Listed below are 8 point defects in crystals that contain germanium with their maximum atomic spin moment and maximum gap near the Fermi level, as obtained from HSEsol calculations in VASP 6.6.1. The calculations used structures previously relaxed with PBE.

| crystal | crystal structure | defect | max. spin moment of an atom (μB) | max. gap near the Fermi level (eV) |
|---|---|---|---|---|
| HfGeO4 | I4_1/a | Nb-doped, cell of 24 atoms | 0.875 | 2.7 |
| SiGe3O8 | P2/m | 12.5% N | 0.607 | 2.3 |
| Si3Ge3N8 | P-6 | C-doped, cell of 28 atoms | 0.400 | 2.1 |
| SiGe2SnO8 | Cmm2 | Ge vacancy (site 1 of 2), cell of 23 atoms | 0.724 | 2.0 |
| Ge3N4 | P6_3/m | C-doped, cell of 28 atoms | 0.415 | 1.9 |
| GeI2 | – | I vacancy, sheet, cell of 35 atoms | 0.097 | 1.6 |
| Ge2SiN4 | R3m | Si vacancy (6-fold site), cell of 27 atoms | 0.487 | 0.8 |
| SiGe | P-6m2 | Mn-doped, cell of 36 atoms | 3.805 | 0.3 |

The maximum atomic spin moment is largest for Mn-doped SiGe (3.805 μB) and smallest for the I vacancy in GeI2 (0.097 μB). Between maximum atomic spin moment and maximum gap near the Fermi level there is no evident correlation here.